The table below lists the band gaps of 10 crystals of four elements, which we calculate with r2SCAN+D3(BJ) in VASP. The calculations start from crystal structures relaxed with PBE. The mean atomic mass is given by the formula and is not a calculated result.

| crystal | band gap (eV) | mean atomic mass (u) |
|---|---|---|
| Bi2Sb2Te3Se3 (Cm) | 0.90 | 128 |
| In4Te2SeS (Pm) | 0.98 | 103 |
| In6SbAs4P (Cm) | 0.00 | 95 |
| ZnAg2SiSe4 (I-4) | 1.22 | 78 |
| Al3Ga3As4P2 (P-4m2) | 1.52 | 54 |
| AlGa3InP5 (Imm2) | 1.82 | 51 |
| Al2GaAs2N (Imm2) | 0.00 | 48 |
| AlGa3PN3 (P3m1) | 0.00 | 39 |
| Na2LiAg2F5 (Imm2) | 1.30 | 36 |
| NaLi2Ag2F5 (Imm2) | 1.37 | 35 |

In this table, the mean atomic mass does not follow the band gap in any clear way.